This table holds calculated minimum direct gaps for 15 crystals that contain cadmium. The calculations were done in Quantum ESPRESSO at the LDA level. We took the crystal structures from an earlier relaxation with PBEsol. Mind that the mean atomic mass is not calculated here. It is fixed by the chemical formula.

| crystal | mean atomic mass (u) | minimum direct gap (eV) |
|---|---|---|
| Cd5TeSe2S2 (I-4m2) | 91.17 | 0.26 |
| ZnCdSeS (P3m1) | 72.21 | 0.33 |
| RbYCdN2 (P222) | 62.96 | 0.33 |
| ZnCd2SeS2 (P3m1) | 72.22 | 0.46 |
| Cd2SeS (P3m1) | 83.96 | 0.48 |
| Cd2SeS (Cm) | 83.96 | 0.56 |
| Zn2Cd2SeS3 (P3m1) | 66.34 | 1.02 |
| CdZnS2 (R3m) | 60.48 | 1.12 |
| MgZn2Cd3S6 (P3m1) | 57.05 | 1.22 |
| MgCdS2 (P3m1) | 50.21 | 1.74 |
| TiCd2SnO6 (R3) | 48.74 | 2.26 |
| Li2CdSiS4 (I-42m) | 35.33 | 2.70 |
| ZnCdB4H16 (Cmm2) | 10.78 | 3.46 |
| CdCO3 (R-3c) | 34.48 | 3.60 |
| RbKCd2F6 (P4/mmm) | 46.34 | 4.39 |

The minimum direct gap ranges from 0.26 eV for Cd5TeSe2S2 to 4.39 eV for RbKCd2F6. On the whole, a larger minimum direct gap goes together with a lower mean atomic mass in this table. The tendency does not hold for Cd2SeS (Cm) and RbYCdN2. With 0.56 eV against 0.33 eV, Cd2SeS (Cm) has the larger minimum direct gap, but with 83.96 u against 62.96 u, its mean atomic mass is higher. The mean minimum direct gap is 0.99 eV for the 10 crystals that contain sulfur and 2.81 eV for all others.